## Crystals of space group Pm: calculated formation energy and net spin moment per atom

This table lists 13 crystals of space group Pm together with their formation energy and net spin moment per atom, each computed with PBEsol as implemented in VASP.

| crystal | formation energy (eV/atom) | net moment per atom (μB) |
|---|---|---|
| Mn2Fe2CoNiPt2 | 0.09 | 1.76 |
| Fe7Ni3Pt4 | -0.14 | 1.60 |
| Fe5Ni4Pt3 | -0.12 | 1.42 |
| Co10NiPt5 | -0.05 | 1.27 |
| Co5Pd3 | 0.07 | 1.20 |
| FeCo2NiPd4 | 0.04 | 1.06 |
| Cr2Hg4As3I3 | 0.03 | 0.66 |
| MnFe2NiB4 | -0.45 | 0.40 |
| MnRhB2P2 | -0.17 | 0.32 |
| HfV3O8 | -2.65 | 0.25 |
| CoPd3Pt2Si3 | -0.61 | 0.10 |
| ZrIrMo2Si4 | -0.45 | 0.06 |
| VCo4W3P4 | -0.65 | 0.02 |

Values of the net spin moment per atom range from 0.02 μB for VCo4W3P4 to 1.76 μB for Mn2Fe2CoNiPt2. On the whole, the data show a positive tendency, with a larger net spin moment per atom mostly found alongside a higher formation energy. Comparing FeCo2NiPd4 with Fe7Ni3Pt4 illustrates a departure from the trend. With a formation energy of 0.04 eV/atom against -0.14 eV/atom, FeCo2NiPd4 might be expected to follow the pattern, yet its net spin moment per atom of 1.06 μB is smaller than the 1.60 μB found for Fe7Ni3Pt4. Another deviation concerns Co5Pd3 and Fe5Ni4Pt3. Although the formation energy of Co5Pd3 is higher (0.07 eV/atom versus -0.12 eV/atom), its net spin moment per atom is smaller (1.20 μB versus 1.42 μB).